### Films that contain silicon: mean nearest-neighbour distance and surface energy

This table holds 16 films that contain silicon. Each row gives the mean nearest-neighbour distance and surface energy, calculated with MACE-MPA-0 in MACE 0.3.16.

```json
[
  {"crystal": "W2MoSi6(100)", "crystal structure": "C2/m", "film": "7.8 Å", "mean nearest-neighbour distance (Å)": 2.5631, "surface energy (J/m²)": 2.306},
  {"crystal": "HfSi(100)", "crystal structure": "Pnma", "film": "13.8 Å", "mean nearest-neighbour distance (Å)": 2.5436, "surface energy (J/m²)": 2.283},
  {"crystal": "MgSiN2(110)", "crystal structure": "I-42d", "film": "9.8 Å", "mean nearest-neighbour distance (Å)": 1.8045, "surface energy (J/m²)": 2.261},
  {"crystal": "ZrTiSi2(010)", "crystal structure": "Pmn2_1", "film": "13.4 Å", "mean nearest-neighbour distance (Å)": 2.5105, "surface energy (J/m²)": 2.244},
  {"crystal": "Fe3Si(110)", "crystal structure": "Fm-3m", "film": "3.9 Å", "mean nearest-neighbour distance (Å)": 2.4098, "surface energy (J/m²)": 2.167},
  {"crystal": "Nb3WSi8(010)", "crystal structure": "Immm", "film": "12.2 Å", "mean nearest-neighbour distance (Å)": 2.6111, "surface energy (J/m²)": 2.010},
  {"crystal": "ZrCuSiP(100)", "crystal structure": "P4/nmm", "film": "7.1 Å", "mean nearest-neighbour distance (Å)": 2.4335, "surface energy (J/m²)": 1.631},
  {"crystal": "CoNiPt2Si2(11-20)", "crystal structure": "R3m", "film": "3.9 Å", "mean nearest-neighbour distance (Å)": 2.2702, "surface energy (J/m²)": 1.595},
  {"crystal": "CoNiSi4(100)", "crystal structure": "C2/m", "film": "18.5 Å", "mean nearest-neighbour distance (Å)": 2.3056, "surface energy (J/m²)": 1.338},
  {"crystal": "Pd6SiGe2(10-10)", "crystal structure": "P-62m", "film": "17.4 Å", "mean nearest-neighbour distance (Å)": 2.5099, "surface energy (J/m²)": 1.231},
  {"crystal": "NiSi2(11-20)", "crystal structure": "P-3m1", "film": "7.1 Å", "mean nearest-neighbour distance (Å)": 2.2924, "surface energy (J/m²)": 1.177},
  {"crystal": "PdRuSi4(11-20)", "crystal structure": "R-3m", "film": "8.1 Å", "mean nearest-neighbour distance (Å)": 2.4406, "surface energy (J/m²)": 1.114},
  {"crystal": "CaMnSi(100)", "crystal structure": "P4/nmm", "film": "7.9 Å", "mean nearest-neighbour distance (Å)": 2.5341, "surface energy (J/m²)": 1.061},
  {"crystal": "Si2Ge2SnC(11-20)", "crystal structure": "P3m1", "film": "7.6 Å", "mean nearest-neighbour distance (Å)": 2.1644, "surface energy (J/m²)": 0.896},
  {"crystal": "SiO2(001)", "crystal structure": "rutile", "film": "5.4 Å", "mean nearest-neighbour distance (Å)": 1.6882, "surface energy (J/m²)": 0.680},
  {"crystal": "NaAlSi(100)", "crystal structure": "P4/nmm", "film": "4.1 Å", "mean nearest-neighbour distance (Å)": 2.6269, "surface energy (J/m²)": 0.656}
]
```

At the top of the mean nearest-neighbour distance scale stands NaAlSi(100), with 2.6269 Å. At the bottom stands SiO2(001), with 1.6882 Å. The mean nearest-neighbour distance neither rises nor falls in any clear way with the surface energy here. The surface energy of W2MoSi6(100) is 2.306 J/m². The surface energy of MgSiN2(110) is 2.261 J/m², nearly the same. Yet the mean nearest-neighbour distance is 2.5631 Å for W2MoSi6(100) and 1.8045 Å for MgSiN2(110).